The table lists 11 arsenic-doped crystals that contain sulfur. For each one it gives the change in volume per atom, substitution energy and density of states near the Fermi level. All values were calculated with r2SCAN+D3(BJ) in the unnamed code.

| crystal | crystal structure | defect | change in volume (%) | substitution energy (eV) | DOS within 0.4 eV of the Fermi level (states/eV per atom) |
|---|---|---|---|---|---|
| Pt3SnSe6S2 | P3m1 | As-doped, cell of 48 atoms | -1.073 | 0.451 | 0.15 |
| ZrSnSe2S2 | P2/m | As-doped, cell of 24 atoms | -0.999 | 1.815 | 0.17 |
| Hf3Te4S2 | P3m1 | As-doped, cell of 36 atoms | -0.841 | 0.756 | 0.15 |
| W3MoTe4S4 | Pm | As-doped, cell of 24 atoms | -0.535 | 1.508 | 0.23 |
| NbSnSeS3 | Cm | As-doped, cell of 36 atoms | -0.504 | 1.817 | 0.27 |
| Zr3PtTe4S4 | Pm | As-doped, cell of 24 atoms | -0.389 | 1.854 | 0.25 |
| NbMoS4 | Cm | As-doped, cell of 36 atoms | -0.092 | 2.112 | 0.45 |
| NbS2 | CdI2 type | As-doped, cell of 27 atoms | 0.167 | 1.660 | 0.51 |
| TiTaMo2S8 | Pmm2 | As-doped, cell of 48 atoms | 0.237 | 2.201 | 0.45 |
| TaMoSe2S2 | P-6m2 | As-doped, cell of 24 atoms | 0.728 | 2.440 | 0.36 |
| TiPdMoS6 | Cm | As-doped, cell of 27 atoms | 1.032 | 1.227 | 0.24 |

The change in volume per atom is largest for As-doped TiPdMoS6 (1.032 %) and smallest for As-doped Pt3SnSe6S2 (-1.073 %). As a rule, a higher density of states near the Fermi level comes with a larger change in volume per atom. There may be exceptions. Take As-doped NbMoS4 and As-doped TiPdMoS6. The density of states near the Fermi level of As-doped NbMoS4 is higher (0.45 states/eV per atom vs. 0.24 states/eV per atom), but its change in volume per atom is smaller (-0.092 % vs. 1.032 %). This goes against the trend. Each defect is neutral. Its energy counts atoms that are exchanged with the pure elements.